Crystals of space group P-3m1: computed band gaps

Below are 12 crystals of space group P-3m1 with their band gaps. The values were calculated with HSE06@PBE, using GPAW 26.7.0. The structures used here were relaxed beforehand with PBE. The mean atomic masses are taken from the formulas and were not calculated.

```json
[
  {"crystal": "CdPb2Se3", "band gap (eV)": 0.98, "mean atomic mass (u)": 127},
  {"crystal": "Cs2RbSn3Br9", "band gap (eV)": 1.03, "mean atomic mass (u)": 95},
  {"crystal": "Na3I2Cl", "band gap (eV)": 4.18, "mean atomic mass (u)": 60},
  {"crystal": "NaLiTa2O4", "band gap (eV)": 2.41, "mean atomic mass (u)": 57},
  {"crystal": "CdPb2Te3", "band gap (eV)": 0.49, "mean atomic mass (u)": 152},
  {"crystal": "CdPb2S3", "band gap (eV)": 1.29, "mean atomic mass (u)": 104},
  {"crystal": "Ba3ZrSn2O9", "band gap (eV)": 4.14, "mean atomic mass (u)": 59},
  {"crystal": "K2PtF6", "band gap (eV)": 4.68, "mean atomic mass (u)": 43},
  {"crystal": "Rb2HfF6", "band gap (eV)": 9.28, "mean atomic mass (u)": 51},
  {"crystal": "Ba2MgF6", "band gap (eV)": 7.16, "mean atomic mass (u)": 46},
  {"crystal": "Ca2HN", "band gap (eV)": 2.73, "mean atomic mass (u)": 24},
  {"crystal": "Cs3Sb2Cl9", "band gap (eV)": 3.09, "mean atomic mass (u)": 69}
]
```

The band gap ranges from 0.49 eV for CdPb2Te3 to 9.28 eV for Rb2HfF6. In most cases, the crystal with the larger band gap has the lower mean atomic mass. Compare Na3I2Cl with Ca2HN: band gap 4.18 eV against 2.73 eV, mean atomic mass 60 u against 24 u. The band gap of Na3I2Cl is larger, and still its mean atomic mass is higher.